## Calculated band gaps of crystals of space group P4/nmm

Listed below are the band gaps of 7 crystals of space group P4/nmm. The numbers come from calculations with mBJ as the method and VASP 6.6.1 as the code. Structural relaxation was not part of these runs. It had been done before, with PBE. The column of mean atomic mass comes from the formula, not from the calculations.

| crystal | mean atomic mass (u) | band gap (eV) |
|---|---|---|
| MoO3 | 36.0 | 0.5 |
| Hg3SiO5 | 78.9 | 0.8 |
| NaCuSe | 55.2 | 1.3 |
| SrZnNF | 46.5 | 2.4 |
| BaZnNF | 58.9 | 2.7 |
| Cd3SiO5 | 49.5 | 2.8 |
| KLiTe | 57.9 | 3.9 |

Between the band gap and the mean atomic mass, no consistent trend can be seen here. Of all crystals in the table, KLiTe has the largest band gap, at 3.9 eV, and MoO3 the smallest, at 0.5 eV.